Listed are 14 crystals of space group R-3m with their transverse speed of sound and elastic constant C11, as calculated by PBEsol in VASP 6.6.1.

```
crystal  transverse speed of sound (km/s)  C11 (GPa)
NaP3                                 1.03       16.3
CdPbTe2                              1.59       75.5
TlBiTe2                              1.60       68.8
BaZn                                 1.78       48.6
LiAgH2                               2.02       71.9
Ta2Nb3                               2.09      259.7
KScTe2                               2.11       62.6
BaTiF6                               2.40       98.6
CoPtO2                               3.05      384.6
ZrGeO4                               3.19      329.5
Sc2AsSe                              3.33      162.7
LaZrN2                               4.05      334.4
KCoO2                                4.14      293.7
TiSiN2                               6.98      650.8
```

For TiSiN2, an elastic constant C11 of 650.8 GPa is obtained, the highest in the table. The lowest, 16.3 GPa, is obtained for NaP3. A higher transverse speed of sound mostly goes with a higher elastic constant C11.

One departure from this is found for KScTe2 compared with CdPbTe2. The transverse speed of sound is higher for KScTe2 (2.11 km/s against 1.59 km/s), but the elastic constant C11 is lower (62.6 GPa against 75.5 GPa). The tendency is also broken by KCoO2 and CoPtO2: the transverse speed of sound is higher for KCoO2 (4.14 km/s) than for CoPtO2 (3.05 km/s), yet the elastic constant C11 of KCoO2, 293.7 GPa, is lower than the 384.6 GPa found for CoPtO2.